Crystals of space group P3m1 that contain nitrogen compared by basal-plane product of resistivity and mean free path, lattice parameter a and density

For 10 crystals of space group P3m1 that contain nitrogen, the following table gives the basal-plane product of resistivity and mean free path, lattice parameter a and density. All values were calculated with r2SCAN, using the unnamed code. Whether all of these crystals can be made is not something calculations of this sort can settle. Some of them exist only on paper.

```
crystal    basal-plane product of resistivity and mean free path (×10⁻¹⁶ Ω m²)  a (Å)  density (g/cm³)
Ga2SbAsN2                                                                 24.9   3.80              5.9
ZrHfCN                                                                    22.6   3.21             10.0
Zr2MoC2N                                                                  14.4   3.24              7.4
Nb2CN                                                                     13.1   3.29              6.4
ZrHfRuN3                                                                  12.9   3.26             10.4
AlMoN2                                                                    12.1   2.99              5.6
HfMoCN                                                                    11.4   2.99             11.2
TiRuCN                                                                     9.4   2.89              7.2
Hf2WCN2                                                                    8.9   3.02             14.1
Ti2VCN2                                                                    8.8   2.98              5.5
```

As a rule, though not always, the crystals whose basal-plane product of resistivity and mean free path is larger are also those whose lattice parameter a is larger. Not every pair fits, however. For ZrHfCN and Nb2CN the basal-plane product of resistivity and mean free path is 22.6 ×10⁻¹⁶ Ω m² and 13.1 ×10⁻¹⁶ Ω m², and the lattice parameter a is 3.21 Å and 3.29 Å, so the larger basal-plane product of resistivity and mean free path here goes with the smaller lattice parameter a. The basal-plane product of resistivity and mean free path ranges from 8.8 ×10⁻¹⁶ Ω m² for Ti2VCN2 to 24.9 ×10⁻¹⁶ Ω m² for Ga2SbAsN2.